**Calculated minimum optical phonon frequency, volume per atom and formation energy of crystals that contain aluminium**

For 20 crystals that contain aluminium I calculated the minimum optical phonon frequency, volume per atom and formation energy with MACE-MPA-0, using MACE, and the following table sets out the results. I have included the mean atomic mass, but it was not calculated in the same sense as the other columns. It comes from the formula alone.

| crystal | structure | mean atomic mass (u) | min. optical phonon at Γ (cm⁻¹) | volume per atom (Å³) | formation energy (eV/atom) |
|---|---|---|---|---|---|
| Al5Ga2BN8 | P3m1 | 24.83 | 45.4 | 10.37 | -1.0576 |
| YAlO3 | R-3c | 32.78 | 50.4 | 10.38 | -3.4337 |
| Mg2AlInO5 | P6_3/mmc | 30.05 | 45.0 | 11.72 | -2.6087 |
| ZnAlC | half-Heusler | 34.79 | 52.6 | 12.18 | 0.6028 |
| AlCu5 | P2/m | 57.45 | 81.2 | 12.38 | -0.0906 |
| Ti2TaAl3Co6 | Pmm2 | 59.27 | 73.6 | 12.77 | -0.3521 |
| AlInHgO4 | R3m | 58.06 | 40.0 | 12.95 | -1.7732 |
| Mn2AlCu | Pmmm | 50.10 | 142.7 | 13.03 | -0.0723 |
| KAlSn2O6 | P4/mmm | 39.95 | -350.8 | 13.10 | -1.4704 |
| AlCu2W | Heusler | 84.48 | 162.2 | 13.42 | 0.2459 |
| Al2Ni2CuAg | Amm2 | 57.13 | -45.8 | 15.66 | -0.1319 |
| TiAlMo | half-Heusler | 56.93 | 142.5 | 18.74 | 0.5633 |
| La2MnAl8 | P4/mmm | 49.87 | 91.3 | 20.27 | -0.2798 |
| BaHfAl4 | F-43m | 70.62 | 81.2 | 20.73 | -0.0641 |
| AlInS3 | C2/m | 47.60 | -52.4 | 21.49 | -0.7444 |
| Al2GaInP4 | P3m1 | 45.30 | 55.6 | 22.25 | -0.4520 |
| BaCaAl8 | Cmmm | 39.33 | 78.1 | 22.42 | -0.2077 |
| Al3As2P | Cmc2_1 | 43.63 | 88.8 | 22.60 | -0.5335 |
| AlGa7As7P | Cm | 66.90 | 51.2 | 23.32 | -0.3769 |
| AlAgSeS | I2_12_12_1 | 61.47 | 26.4 | 23.52 | -0.6902 |

- On the whole, crystals with a higher minimum optical phonon frequency also have a higher formation energy, though the rule is not strict.
- Compare La2MnAl8 and ZnAlC. The minimum optical phonon frequency is 91.3 cm⁻¹ for La2MnAl8 and 52.6 cm⁻¹ for ZnAlC, the formation energy -0.2798 eV/atom and 0.6028 eV/atom. Here the crystal with the higher minimum optical phonon frequency has the lower formation energy, contrary to the trend.
- Al3As2P and Al2Ni2CuAg break the tendency too. I get a higher minimum optical phonon frequency for Al3As2P (88.8 cm⁻¹, compared with -45.8 cm⁻¹ for Al2Ni2CuAg), but the formation energy of Al3As2P is lower, at -0.5335 eV/atom compared with -0.1319 eV/atom.
- Of the crystals in the table, 4 contain oxygen. Their mean minimum optical phonon frequency is -53.9 cm⁻¹, against 67.2 cm⁻¹ for the remaining ones.
- For YAlO3 and AlGa7As7P the minimum optical phonon frequency is nearly the same, 50.4 cm⁻¹ and 51.2 cm⁻¹, whereas the formation energy is clearly different, -3.4337 eV/atom and -0.3769 eV/atom.

If you see a negative value among these phonon frequencies, read it as imaginary. Such a mode shows that the crystal is not stable in this form.